**Computed Drude plasma energy, density of states near the Fermi level and density in crystals of space group P3m1**

For this exercise I calculated the Drude plasma energy, density of states near the Fermi level and density of 9 crystals of space group P3m1 with PBE, running VASP 6.6.1, and collected the results in the table below. The mean atomic mass column is taken from the formula, not from the calculations.

<table>
<tr><th>crystal</th><th>Drude plasma energy (eV)</th><th>DOS within 0.2 eV of the Fermi level (states/eV per atom)</th><th>density (g/cm³)</th><th>mean atomic mass (u)</th></tr>
<tr><td>AlNi</td><td>4.128</td><td>0.594</td><td>5.5</td><td>42.8</td></tr>
<tr><td>CoNiSi</td><td>3.689</td><td>0.746</td><td>7.5</td><td>48.6</td></tr>
<tr><td>Ga3AsN2</td><td>2.697</td><td>0.128</td><td>5.6</td><td>52.0</td></tr>
<tr><td>ZrNbCN</td><td>3.464</td><td>0.205</td><td>7.4</td><td>52.5</td></tr>
<tr><td>FeNi2Pt</td><td>5.498</td><td>1.192</td><td>12.1</td><td>92.1</td></tr>
<tr><td>Hf2AlCu</td><td>3.431</td><td>0.625</td><td>9.9</td><td>111.9</td></tr>
<tr><td>CuAgIrRu</td><td>6.022</td><td>0.807</td><td>13.2</td><td>116.2</td></tr>
<tr><td>NiAg2Pt</td><td>5.475</td><td>0.992</td><td>12.5</td><td>117.4</td></tr>
<tr><td>AlPtIr</td><td>6.007</td><td>0.371</td><td>15.6</td><td>138.1</td></tr>
</table>

I see a tendency for density and Drude plasma energy to go up together, with some exceptions. There are exceptions, such as Hf2AlCu and AlNi: Hf2AlCu has the higher density (9.9 g/cm³ against 5.5 g/cm³), yet its Drude plasma energy is lower (3.431 eV against 4.128 eV). Of all entries, CuAgIrRu has the highest Drude plasma energy, at 6.022 eV, and Ga3AsN2 the lowest, at 2.697 eV. I split the table into the 3 crystals that contain platinum and the remaining ones. Their mean Drude plasma energies are 5.660 eV and 3.905 eV. I expect the volumes from PBE to be slightly larger than measured, and the densities therefore slightly too low.